Calculated maximum zone-centre phonon frequency without LO shift, volume per atom and formation energy of crystals of space group Cm that contain boron

The table below lists the maximum zone-centre phonon frequency without LO shift, volume per atom and formation energy of 10 crystals of space group Cm that contain boron, calculated with SevenNet-0 in SevenNet.

| crystal | max. phonon at Γ, no LO shift (cm⁻¹) | volume per atom (Å³) | formation energy (eV/atom) |
|---|---|---|---|
| YScB2N4 | 1139.5 | 12.290 | -1.0556 |
| Al2In3BAs6 | 550.8 | 24.428 | -0.1500 |
| Fe2CoPtB2 | 614.9 | 9.962 | -0.2448 |
| Sc3MnBC3 | 1021.9 | 11.704 | -0.5360 |
| Al2In3BP6 | 559.7 | 21.491 | -0.2261 |
| Sc2InBN4 | 1503.1 | 14.451 | -0.8694 |
| AlWB3 | 700.4 | 10.291 | -0.2294 |
| Fe2CoNiB2 | 636.4 | 8.882 | -0.3210 |
| Al4B4P7N | 799.9 | 14.645 | -0.1986 |
| FeNi3B4 | 627.3 | 8.051 | -0.2951 |

- Of all entries, Al2In3BAs6 has the highest formation energy at -0.1500 eV/atom, while YScB2N4 has the lowest at -1.0556 eV/atom.
- Crystals with a higher maximum zone-centre phonon frequency without LO shift mostly have a lower formation energy, though not in every case.
- Compare Al4B4P7N with Fe2CoPtB2. The maximum zone-centre phonon frequency without LO shift of Al4B4P7N is higher (799.9 cm⁻¹ against 614.9 cm⁻¹), yet its formation energy (-0.1986 eV/atom) is higher than that of Fe2CoPtB2 (-0.2448 eV/atom).
- Likewise, AlWB3 shows a higher maximum zone-centre phonon frequency without LO shift than FeNi3B4 (700.4 cm⁻¹ vs. 627.3 cm⁻¹), while its formation energy is higher (-0.2294 eV/atom vs. -0.2951 eV/atom).
- Mean formation energy: -0.8203 eV/atom for the 3 crystals that contain scandium, -0.2379 eV/atom for all others.

Not all of these crystals are known to be makeable. Calculations of this kind do not settle the question, and some exist only on paper.